The Young's modulus and bulk modulus of 14 crystals of two elements are given in the table. All of them were obtained from calculations with PBE in GPAW.

```
crystal   structure  Young's modulus (GPa)  bulk modulus (GPa)
TaN       rock salt                    318                 334
PdPt3    Cu3Au type                    171                 226
Ta3Nb         Fm-3m                    163                 191
CoCu         P4/mmm                    147                 173
Na2Se      P6_3/mmc                     16                  24
SiO2          Fd-3m                    139                 145
CaO       rock salt                    180                 105
ScS       rock salt                    140                 101
CuPd      CsCl type                    121                 152
PtRu3    Cu3Au type                    464                 295
AgPd         P4/mmm                    106                 127
CoRh        WC type                    284                 216
MgAu      CsCl type                     82                  82
RbH       rock salt                     21                  12
```

PtRu3 has the highest Young's modulus in the table, at 464 GPa. The lowest Young's modulus belongs to Na2Se, at 16 GPa. As a rough guide, the crystals whose Young's modulus is higher are mostly also the ones whose bulk modulus is higher. The tendency does not hold for CaO and CoCu. Although CaO has a higher Young's modulus (180 GPa against 147 GPa), its bulk modulus (105 GPa) is lower than that of CoCu (173 GPa). A further case is ScS compared with CuPd. Its Young's modulus is higher, 140 GPa rather than 121 GPa, while its bulk modulus is lower, 101 GPa rather than 152 GPa.